Take 11 single layers. Their work function and maximum atomic spin moment, as listed below, were obtained from PBE calculations in VASP.

| crystal | work function (eV) | max. spin moment of an atom (μB) |
|---|---|---|
| CrReO6 | 6.612 | 0.21 |
| ZrTiVS6 | 5.889 | 0.97 |
| NbFeS4 | 5.531 | 1.01 |
| VPt2S6 | 5.720 | 1.06 |
| NiPSe2S | 5.013 | 1.12 |
| NiPSeS2 | 5.106 | 1.18 |
| Hf2VSe6 | 5.502 | 1.24 |
| VSbTe4 | 5.042 | 1.32 |
| VPt2Te6 | 4.771 | 1.64 |
| VBrO | 5.023 | 1.89 |
| V3CrBr4O4 | 5.110 | 2.96 |

Put the work function next to the maximum atomic spin moment. Where the work function is larger, the maximum atomic spin moment is mostly smaller. Compare V3CrBr4O4 with NiPSe2S. The work function is 5.110 eV for V3CrBr4O4 and 5.013 eV for NiPSe2S. The maximum atomic spin moment is 2.96 μB for V3CrBr4O4 and 1.12 μB for NiPSe2S. So here the trend breaks, since the maximum atomic spin moment of V3CrBr4O4 is larger.